# Results for net spin moment per atom and volume per atom of crystals that contain oxygen

The net spin moment per atom and volume per atom of 9 crystals that contain oxygen were calculated with PBE+U by means of VASP. The values are reported in the table below. It should be borne in mind that the mean atomic mass is determined by the chemical formula alone and was not calculated.

```
crystal,structure,net moment per atom (μB),mean atomic mass (u),volume per atom (Å³)
Sr2VAlO5,Ima2,0.000,37.02,13.6
RbYCrO4,P4/nmm,0.000,41.48,14.1
ZnNiSnO4,Imma,0.000,43.83,11.8
CrSnB2O6,P-1,0.000,28.83,10.5
La4Co2NiO10,I4/mmm,0.118,52.48,12.2
VInSi2O6,C2/c,0.200,31.79,12.3
BaGdMn2O5,P4/mmm,0.222,53.83,13.9
Sr3CoPtO6,Cc,0.273,55.72,14.0
RbTlNiO2,Cccm,0.400,76.11,19.4
```

As a rule, though not without exceptions, the crystals with the larger net spin moments per atom are also those with the higher mean atomic masses. Comparison of VInSi2O6 with ZnNiSnO4 shows a departure from this pattern. The net spin moment per atom of VInSi2O6 is larger (0.200 μB compared with 0.000 μB), whereas its mean atomic mass is lower (31.79 u compared with 43.83 u).